**Distance to the site's neighbours and density of states near the Fermi level in point defects in crystals that contain niobium**

For 9 point defects in crystals that contain niobium, the distance to the site's neighbours and density of states near the Fermi level given below were calculated with PBE, using SIESTA.

| crystal | crystal structure | defect | mean distance to neighbours (Å) | DOS within 0.4 eV of the Fermi level (states/eV per atom) |
|---|---|---|---|---|
| Nb3RuN4 | P3m1 | 16.7% Sn, −0.75% biaxial strain in the (0001) plane | 2.989 | 0.510 |
| Ba2NbFeO6 | P4/mmm | 8.33% N | 1.975 | 0.187 |
| TaNb4N5 | Amm2 | 25% Zr | 2.304 | 0.299 |
| BaSrNb2O6 | P4/mmm | 8.33% N | 1.998 | 0.228 |
| TiNbPb2O6 | P4/mmm | 16.7% N | 2.234 | 0.002 |
| Ba2ZrNbO6 | P4/mmm | 8.33% Cl | 2.511 | 0.266 |
| Nb3Al | Pm-3n | 25% Zn | 2.919 | 1.310 |
| NbSe2 | – | 14.3% Bi, sheet | 2.919 | 0.524 |
| Nb2N | P-31m | 16.7% B | 2.227 | 0.419 |

The density of states near the Fermi level ranges from 0.002 states/eV per atom for TiNbPb2O6 with 16.7% N to 1.310 states/eV per atom for Nb3Al with 25% Zn. Where the density of states near the Fermi level is higher, the distance to the site's neighbours is mostly larger too. BaSrNb2O6 with 8.33% N departs from this tendency: its density of states near the Fermi level is higher than that of TiNbPb2O6 with 16.7% N (0.228 states/eV per atom against 0.002 states/eV per atom), yet its distance to the site's neighbours is smaller (1.998 Å against 2.234 Å).